Point defects in crystals that contain aluminium: substitution energy and density of states near the Fermi level

This table holds calculated substitution energy and density of states near the Fermi level for 14 point defects in crystals that contain aluminium. The method was r2SCAN, and the program GPAW.

```
crystal      crystal structure                      defect  substitution energy (eV)  DOS within 0.4 eV of the Fermi level (states/eV per atom)
MgAlB4                    Immm  Ga-doped, cell of 24 atoms                       1.4                                                        0.1
TiAl6W                    C2/m  Ga-doped, cell of 24 atoms                       0.1                                                        0.2
Al3Pd2                   P-3m1  Cd-doped, cell of 30 atoms                       1.3                                                        0.2
YAl3                  P6_3/mmc  Si-doped, cell of 24 atoms                       0.0                                                        0.3
MnAl12                    Im-3  Fe-doped, cell of 52 atoms                       0.2                                                        0.3
Al5Ni2                P6_3/mmc  Ag-doped, cell of 28 atoms                       2.7                                                        0.3
Li8AlGa3Rh4              P-43m  Hg-doped, cell of 32 atoms                       1.0                                                        0.3
Al5Co2                P6_3/mmc  Hg-doped, cell of 28 atoms                       2.5                                                        0.3
Nb2AlC                P6_3/mmc  Ge-doped, cell of 32 atoms                       0.2                                                        0.4
Ba3Al3Ga2             P6_3/mmc   K-doped, cell of 32 atoms                       1.2                                                        0.4
V2AlC                 P6_3/mmc  Si-doped, cell of 32 atoms                       0.0                                                        0.5
AlRu                 CsCl type  Cu-doped, cell of 32 atoms                       2.4                                                        0.8
ZrAl                   WC type   V-doped, cell of 36 atoms                       0.5                                                        0.9
Nb6AlGa                   Pm-3  Pb-doped, cell of 32 atoms                       1.0                                                        1.1
```

The values of the substitution energy and of the density of states near the Fermi level appear unrelated in this table. The defects considered carry no charge, and the pure elements serve as the reference for added or removed atoms.